**Calculated linear thermal expansion coefficient at 300 K and elastic constant C12 for crystals that contain rhodium**

The table gives calculated linear thermal expansion coefficient at 300 K and elastic constant C12 for 12 crystals that contain rhodium. The calculations were done in UPET at the PET-OMAD-S level.

```
crystal,structure,linear thermal expansion at 300 K (×10⁻⁶/K),C12 (GPa)
TaRh2Ir,P4/mmm,7,200.56
TaRh3,Cu3Au type,7,193.85
VRh3,Cu3Au type,9,189.52
GaRh,CsCl type,13,161.38
LuRh3B,Pm-3m,8,116.80
ScRh3B,Pm-3m,9,110.81
CaRh2Si2,I4/mmm,9,95.45
RhSe2,Pa-3,10,86.80
CaRh2Ge2,I4/mmm,11,82.74
RhTe2,Pa-3,9,73.23
Al3Rh,P-6m2,16,52.78
Rb2NaRhF6,Fm-3m,30,21.60
```

Crystals with a larger linear thermal expansion coefficient at 300 K mostly have a lower elastic constant C12. GaRh and RhTe2 depart from this pattern. The linear thermal expansion coefficient at 300 K is larger for GaRh (13 ×10⁻⁶/K) than for RhTe2 (9 ×10⁻⁶/K), yet the elastic constant C12 of GaRh, at 161.38 GPa, is higher than the 73.23 GPa found for RhTe2.